**Computed formation energy, volume per atom and effective hole mass across crystals that contain aluminium**

Below are 18 crystals that contain aluminium with their formation energy, volume per atom and effective hole mass, each calculated in VASP 6.6.1 using PBE. Not every crystal here is known to be makeable. Calculations of this kind cannot settle that, and some of the structures exist only on paper.

```
crystal             formation energy (eV/atom)  volume per atom (Å³)  hole mass (mₑ)
La2ScAlO6 (P-6m2)                      −3.2906                14.540             2.3
CaLaAlO4 (I4mm)                        −3.1976                12.331             1.4
AlInO3 (R3c)                           −2.2349                10.545             2.7
AlBiO3 (R3)                            −1.9150                12.592             1.6
Sc5Al3N8 (P3m1)                        −1.4911                13.035             6.7
Y2ScAlN4 (P2/m)                        −1.4660                12.433             0.3
YScAlN3 (I4mm)                         −1.3878                12.009             0.4
YScAl2N4 (Cm)                          −1.3135                11.157             0.5
YScAl3GaN6 (C2)                        −1.0899                10.291             0.5
Nb3Al3N8 (Pm)                          −0.9931                13.698             1.5
Al4AsP3 (R3m)                          −0.5878                21.498             0.3
Al6SbAsP4 (Cm)                         −0.4831                22.690             0.3
Al3GaIn2P5N (P31m)                     −0.4143                20.317             0.3
AlGa3In2AsP5 (P1)                      −0.3659                23.021             0.2
AlGaIn4As2P4 (Cm)                      −0.3014                25.413             0.1
LiAlSn2P4 (I-4)                        −0.2952                23.422             0.3
AlIn5P6 (Pm)                           −0.2882                25.404             0.2
ScAlSb2 (R3m)                          −0.2600                33.184             0.4
```

- As a rule, where the effective hole mass is larger, the formation energy is lower.
- Compare Nb3Al3N8 with Y2ScAlN4: the effective hole mass of Nb3Al3N8 is larger at 1.5 mₑ (against 0.3 mₑ), but its formation energy of −0.9931 eV/atom is higher than the −1.4660 eV/atom of Y2ScAlN4.
- The largest effective hole mass belongs to Sc5Al3N8 (6.7 mₑ), the smallest to AlGaIn4As2P4 (0.1 mₑ).
- The mean effective hole mass is 0.2 mₑ for the 7 crystals that contain phosphorus and 1.7 mₑ for all others.